# Crystals that contain cadmium: calculated volume per atom and density

We calculated the volume per atom and density of 10 crystals that contain cadmium with PBE as implemented in the unnamed plane-wave code, and the table that follows reports the values obtained. The mean atomic mass in the table is not a result of the calculations but follows directly from the chemical formula.

| crystal | structure | mean atomic mass (u) | volume per atom (Å³) | density (g/cm³) |
|---|---|---|---|---|
| Na2CdS2 | P-3m1 | 45 | 33.4 | 2.216 |
| Cs2Cd | P6_3/mmc | 126 | 78.2 | 2.678 |
| BeCd2S3 | Cmc2_1 | 55 | 21.4 | 4.270 |
| CdSe | Pnma | 96 | 34.4 | 4.619 |
| ZnCd3Se2S2 | Pmn2_1 | 78 | 26.2 | 4.951 |
| MgCd5Se6 | P-3m1 | 88 | 23.2 | 6.329 |
| Cd4Se | I4/mmm | 106 | 26.5 | 6.636 |
| CdH | CsCl type | 57 | 13.9 | 6.775 |
| VCd | WC type | 82 | 17.2 | 7.885 |
| Cd2O | CdI2 type | 80 | 16.8 | 7.940 |

- The volume per atom spans a range from 13.9 Å³ for CdH up to 78.2 Å³ for Cs2Cd.
- A general tendency emerges from the data, in that a smaller volume per atom is usually found in crystals with a higher density.
- An exception to the trend appears when Cd4Se is compared with BeCd2S3. The density of Cd4Se, 6.636 g/cm³, is higher than that of BeCd2S3, 4.270 g/cm³, and still its volume per atom is larger, 26.5 Å³ against 21.4 Å³.
- The comparison of Cd4Se and BeCd2S3 shows that a larger volume per atom does not by itself mean a lower density. The atoms of Cd4Se are heavier on average, 106 u against 55 u, and since density is mean atomic mass over volume per atom, this makes Cd4Se the denser crystal.